### Computed minimum direct gap, density and volume per atom for crystals that contain phosphorus

The values in the table below are the minimum direct gap, density and volume per atom of 9 crystals that contain phosphorus, calculated with PBE using VASP 6.6.1. The column with the mean atomic mass needs no calculation, as it is fixed by the formula. Since PBE usually gives volumes slightly larger than measured, the densities it gives are slightly too low. Calculations of this kind don't show whether all of these crystals can actually be made, and some of them exist only on paper.

| crystal | mean atomic mass (u) | minimum direct gap (eV) | density (g/cm³) | volume per atom (Å³) |
|---|---|---|---|---|
| LaPO4 (Cmcm) | 39 | 3.9 | 5.366 | 12.062 |
| YMg2PO6 (Cc) | 26 | 3.7 | 3.781 | 11.616 |
| NaGaP2S7 (C2) | 34 | 2.0 | 2.249 | 25.443 |
| K4P3I3 (Cm) | 63 | 1.9 | 2.159 | 48.466 |
| Al3GaIn2P2N4 (P1) | 42 | 1.4 | 4.548 | 15.162 |
| Ga2InP3 (Imm2) | 58 | 1.0 | 4.254 | 22.589 |
| Al3BP2N2 (Pm) | 23 | 0.8 | 2.836 | 13.298 |
| Al2GaP2N (Imm2) | 33 | 0.6 | 3.221 | 17.154 |
| B5AsP2N2 (Cm) | 22 | 0.2 | 3.778 | 9.623 |

No crystal in the table has a volume per atom above that of K4P3I3, which is 48.466 Å³, or below that of B5AsP2N2, which is 9.623 Å³. The mean atomic mass follows the volume per atom fairly well, in the sense that crystals whose volume per atom is larger mostly have a higher mean atomic mass too. An example that does not follow the pattern is NaGaP2S7, whose volume per atom of 25.443 Å³ exceeds the 15.162 Å³ of Al3GaIn2P2N4, while the mean atomic mass of NaGaP2S7 (34 u) is lower than that of Al3GaIn2P2N4 (42 u). Among the crystals that contain nitrogen, of which there are 4, the mean volume per atom comes to 13.809 Å³. The other crystals have a mean of 24.035 Å³.